# Electron affinity, minimum direct gap, mean nearest-neighbour distance and layer spacing computed for a set of sheets that contain bismuth

Below are the electron affinity, minimum direct gap, mean nearest-neighbour distance and layer spacing of 6 sheets that contain bismuth. They were calculated with CP2K 2026.2, using PBE+D4.

```
crystal                     form  electron affinity (eV)  minimum direct gap (eV)  mean nearest-neighbour distance (Å)  layer spacing (Å)
Bi2Se3      parallel, Se over Se                     5.0                     0.79                                 2.91              10.54
BiSbTe3                 2 layers                     3.7                     0.47                                 3.06              10.11
Bi2Te2Se                2 layers                     4.5                     0.60                                 3.06              10.02
BiSbTe2Se               2 layers                     4.5                     0.51                                 3.01               9.93
Bi2TeSe2                2 layers                     4.8                     0.58                                 2.94               9.81
Bi4Te2Se3S              2 layers                     4.6                     0.46                                 2.94               9.76
```

The calculated electron affinity was largest for Bi2Se3 (5.0 eV) and smallest for BiSbTe3 (3.7 eV). Crystals with a larger electron affinity mostly had a smaller mean nearest-neighbour distance.